Crystals that contain barium: minimum direct gaps

This log entry collects the minimum direct gaps of 6 crystals that contain barium, calculated at the PBEsol+D3 level in GPAW. The geometries used here come from an earlier relaxation with r2SCAN. The column for mean atomic mass is fixed by each formula and was not calculated.

| crystal | structure | mean atomic mass (u) | minimum direct gap (eV) |
|---|---|---|---|
| KBaI3 | Pnma | 111 | 3.784 |
| KBaI3 | P4/mbm | 111 | 3.264 |
| KBaI3 | R-3 | 111 | 4.021 |
| Ba2SrCaLi4Bi4 | C2/m | 106 | 0.595 |
| BaCd2P2 | P-3m1 | 85 | 0.628 |
| BaCSNCl | P2_1/m | 46 | 4.130 |

The largest minimum direct gap in the table belongs to BaCSNCl (4.130 eV), the smallest minimum direct gap to Ba2SrCaLi4Bi4 (0.595 eV). No clear relation between mean atomic mass and minimum direct gap shows up in this table. Among the 3 crystals that contain potassium, the mean minimum direct gap comes to 3.690 eV, while the others have a mean of 1.784 eV.